Calculated basal-plane Drude plasma energy and bulk modulus of crystals of two elements

This table contains 8 crystals of two elements. Their basal-plane Drude plasma energy and bulk modulus were computed in VASP with PBEsol.

```
crystal,structure,basal-plane Drude plasma energy (eV),bulk modulus (GPa)
SrGa4,I4/mmm,5.37,57.99
Al2Ni,P-3m1,6.29,121.39
PtSb,NiAs type,6.58,142.45
Hf2Ge,I4/mcm,2.90,144.53
NbAu3,P4/mmm,7.12,185.07
FePd,P4/mmm,6.57,196.63
NbMo,CsCl type,8.53,234.43
Pt4Mo,I4/m,4.03,300.15
```

Across these crystals, the bulk modulus gives no clear indication of the basal-plane Drude plasma energy. The highest bulk modulus in the table is found for Pt4Mo (300.15 GPa), the lowest for SrGa4 (57.99 GPa). Although PtSb and Hf2Ge have almost equal bulk moduli (142.45 GPa and 144.53 GPa), their basal-plane Drude plasma energies are clearly different, at 6.58 eV and 2.90 eV.